Table of band gaps for a set of crystals that contain indium

This report covers 10 crystals that contain indium. Their band gaps were obtained from MGGAC calculations carried out in VASP 6.6.1 and are given in the following table. The geometries were not relaxed in the present calculations. They had been relaxed earlier with r2SCAN. The column for mean atomic mass requires no calculation, since it is determined by the formula.

```
crystal             mean atomic mass (u)  band gap (eV)
InBi (zinc blende)                161.90           0.00
InSb (zinc blende)                118.29           1.06
InAs (wurtzite)                    94.87           1.05
InAs (zinc blende)                 94.87           1.00
Al5InSb6 (P3m1)                    81.69           1.50
InP (zinc blende)                  72.90           1.76
CuInS2 (I-42d)                     60.62           0.65
CaIn2O4 (spinel)                   47.67           2.93
Al2GaInP4 (Amm2)                   45.30           2.15
Sc2AlInN4 (P3m1)                   35.97           2.34
```

In general, the higher the mean atomic mass, the smaller the band gap, with some exceptions. The comparison of InSb with CuInS2 runs against this tendency. Although the mean atomic mass of InSb is higher, at 118.29 u compared with 60.62 u, its band gap of 1.06 eV is larger than the 0.65 eV of CuInS2.